## Band gap, mean nearest-neighbour distance and electron affinity in a set of films with (001) faces that contain chlorine

Here I have collected band gap, mean nearest-neighbour distance and electron affinity for 6 films with (001) faces that contain chlorine. All values were calculated with LDA, using CP2K.

| crystal | crystal structure | film | band gap (eV) | mean nearest-neighbour distance (Å) | electron affinity (eV) |
|---|---|---|---|---|---|
| KSClO3(001) | – | 7 Å, S at the surface | 2.2 | 1.7487 | 3.71 |
| NaAsClF5(001) | – | 8 Å, Cl at the surface | 3.5 | 1.8657 | 4.59 |
| CdCl2(001) | Pnnm | 3.9 Å | 3.3 | 2.4948 | 4.67 |
| KCl(001) | rock salt | 12.4 Å | 5.0 | 3.0343 | 1.40 |
| KClO4(001) | – | 7 Å, O at the surface | 5.4 | 1.6684 | 2.08 |
| CdBiS2Cl(001) | Pnma | 6.3 Å | 1.0 | 2.5929 | 4.65 |

The electron affinity is largest for CdCl2(001), with 4.67 eV, and smallest for KCl(001), with 1.40 eV. On the whole, the electron affinity falls as the band gap rises: where the band gap is larger, the electron affinity is mostly smaller.

The tendency does not hold for NaAsClF5(001) and KSClO3(001). Although NaAsClF5(001) has the larger band gap, 3.5 eV compared with 2.2 eV, its electron affinity of 4.59 eV is larger than the 3.71 eV of KSClO3(001). Averaged over the 3 crystals that contain potassium, the electron affinity is 2.40 eV. For the rest it is 4.64 eV.